Data set of crystals that contain nickel with Poisson's ratio and transverse speed of sound

With PBEsol in the unnamed plane-wave code, the Poisson's ratio and transverse speed of sound were calculated for 9 crystals that contain nickel. The table collects the results.

```json
[
  {"crystal": "NbAl5Ni4", "structure": "P4/mmm", "Poisson's ratio": 0.30, "transverse speed of sound (km/s)": 3.616},
  {"crystal": "Mn4Co3Ni", "structure": "P4/mmm", "Poisson's ratio": 0.28, "transverse speed of sound (km/s)": 3.521},
  {"crystal": "TiNiGe", "structure": "P-62m", "Poisson's ratio": 0.29, "transverse speed of sound (km/s)": 3.435},
  {"crystal": "AlNiRu", "structure": "P3m1", "Poisson's ratio": 0.31, "transverse speed of sound (km/s)": 3.396},
  {"crystal": "Ta8Ni3Pt", "structure": "P422", "Poisson's ratio": 0.32, "transverse speed of sound (km/s)": 2.458},
  {"crystal": "Zn2NiCu", "structure": "Pmmm", "Poisson's ratio": 0.35, "transverse speed of sound (km/s)": 2.433},
  {"crystal": "Hf2Ni3S2", "structure": "R-3m", "Poisson's ratio": 0.33, "transverse speed of sound (km/s)": 2.429},
  {"crystal": "NiPdSn2", "structure": "P-3m1", "Poisson's ratio": 0.35, "transverse speed of sound (km/s)": 2.172},
  {"crystal": "MgNi5Te6", "structure": "P-31m", "Poisson's ratio": 0.36, "transverse speed of sound (km/s)": 1.943}
]
```

A higher Poisson's ratio usually comes with a lower transverse speed of sound in this table, with some exceptions. Not every pair follows this. NbAl5Ni4 has a higher Poisson's ratio than Mn4Co3Ni, 0.30 against 0.28, yet its transverse speed of sound is higher: 3.616 km/s against 3.521 km/s.